### Crystals that contain cerium: calculated mean nearest-neighbour distance and maximum atomic spin moment

In the table, calculated values of the mean nearest-neighbour distance and maximum atomic spin moment are given for 7 crystals that contain cerium. The calculations were performed with GPAW at the LDA level. The column for the mean atomic mass is given by the formula and does not depend on the calculations.

```json
[
  {"crystal": "CeB6", "structure": "Pm-3m", "mean nearest-neighbour distance (Å)": 1.8081, "mean atomic mass (u)": 29, "max. spin moment of an atom (μB)": 0.5},
  {"crystal": "CeB3C3", "structure": "R3m", "mean nearest-neighbour distance (Å)": 1.6577, "mean atomic mass (u)": 30, "max. spin moment of an atom (μB)": 0.0},
  {"crystal": "CsCeO2", "structure": "P4/mmm", "mean nearest-neighbour distance (Å)": 2.4208, "mean atomic mass (u)": 76, "max. spin moment of an atom (μB)": 0.2},
  {"crystal": "CeCu2Ge2", "structure": "I4/mmm", "mean nearest-neighbour distance (Å)": 2.5404, "mean atomic mass (u)": 82, "max. spin moment of an atom (μB)": 0.4},
  {"crystal": "CeTe", "structure": "rock salt", "mean nearest-neighbour distance (Å)": 3.0914, "mean atomic mass (u)": 134, "max. spin moment of an atom (μB)": 0.7},
  {"crystal": "CeTe", "structure": "CsCl type", "mean nearest-neighbour distance (Å)": 3.2473, "mean atomic mass (u)": 134, "max. spin moment of an atom (μB)": 0.9},
  {"crystal": "CeIr3B", "structure": "Pm-3m", "mean nearest-neighbour distance (Å)": 2.2684, "mean atomic mass (u)": 146, "max. spin moment of an atom (μB)": 0.1}
]
```

A larger mean nearest-neighbour distance is, in most cases, accompanied by a larger maximum atomic spin moment. A departure from this tendency is seen for CsCeO2 and CeB6. Although the mean nearest-neighbour distance of CsCeO2 (2.4208 Å) is larger than that of CeB6 (1.8081 Å), its maximum atomic spin moment is smaller, at 0.2 μB against 0.5 μB. The 3 crystals that contain boron have a mean maximum atomic spin moment of 0.2 μB, while the mean for the others is 0.6 μB.